# Computed maximum zone-centre phonon frequency without LO shift, mean nearest-neighbour distance and minimum optical phonon frequency, crystals that contain indium

The table lists the maximum zone-centre phonon frequency without LO shift, mean nearest-neighbour distance and minimum optical phonon frequency of 8 crystals that contain indium, calculated with vdW-DF3-opt2 in Quantum ESPRESSO 7.5.

```
crystal                max. phonon at Γ, no LO shift (cm⁻¹)  mean nearest-neighbour distance (Å)  min. optical phonon at Γ (cm⁻¹)
InAg3 (Cu3Au type)                                    150.8                               2.9594                            90.80
InNiSb (half-Heusler)                                 153.0                               2.7033                           137.10
InSe (P-6m2)                                          218.9                               2.6674                            18.77
InNi2Cu (P4/mmm)                                      244.0                               2.6091                           120.02
GaInSe3 (P6_3/mmc)                                    254.6                               2.5970                          -122.46
GaInS3 (P6_3/mmc)                                     361.0                               2.4635                          -137.85
LiInSeS (I2_12_12_1)                                  370.0                               2.4680                            70.26
Sc3InO (Pm-3m)                                        467.4                               2.3860                           151.70
```

The highest maximum zone-centre phonon frequency without LO shift belongs to Sc3InO, at 467.4 cm⁻¹, and the lowest maximum zone-centre phonon frequency without LO shift to InAg3, at 150.8 cm⁻¹. Crystals with a higher maximum zone-centre phonon frequency without LO shift mostly have a smaller mean nearest-neighbour distance. Compare LiInSeS and GaInS3: LiInSeS has the higher maximum zone-centre phonon frequency without LO shift (370.0 cm⁻¹, 361.0 cm⁻¹), but the larger mean nearest-neighbour distance (2.4680 Å, 2.4635 Å). In the table, a negative frequency stands for an imaginary one. An imaginary frequency means that the structure is not stable in this form.